For 15 crystals of four elements we collect here the mean nearest-neighbour distances, obtained from calculations with PBEsol in VASP. The mean atomic mass column needs no calculation, since it is fixed by the formula of each crystal.

\begin{tabular}{lrrr}
\hline
crystal & structure & mean atomic mass (u) & mean nearest-neighbour distance (Å) \\
\hline
Cd3SnTe2Se2 & Pmmm & 108.64 & 2.93 \\
CoIrSiGe & P2\_1 & 87.97 & 2.38 \\
Hf5TiC2N4 & P-3m1 & 85.03 & 2.23 \\
In2AgAuS4 & P222\_1 & 82.84 & 2.48 \\
CsLaSn2S6 & P4/mmm & 70.16 & 2.69 \\
BaSrHf2O6 & Pmm2 & 67.79 & 2.22 \\
LaTaSn2O6 & Fm-3m & 65.33 & 2.22 \\
TaV3Si3Ge & Pm & 61.33 & 2.52 \\
Sr2ZrPbO6 & Pmm2 & 56.97 & 2.17 \\
Zr2MoCN2 & P3m1 & 53.07 & 2.21 \\
Mg2ZnCd5O8 & Pm & 50.25 & 2.06 \\
Si2SnPbO8 & Cmmm & 42.51 & 1.85 \\
GaBAsN & P3m1 & 42.37 & 1.80 \\
LaAl2Ga5O12 & R3 & 36.67 & 1.93 \\
SrCaCr2O5 & Pmmm & 34.63 & 2.03 \\
\hline
\end{tabular}

As a rule, crystals with a larger mean nearest-neighbour distance also tend to have a higher mean atomic mass, though the tendency is not strict. Compare CsLaSn2S6 with CoIrSiGe. Although CsLaSn2S6 has the larger mean nearest-neighbour distance (2.69 Å versus 2.38 Å), its mean atomic mass of 70.16 u is lower than that of CoIrSiGe, which is 87.97 u.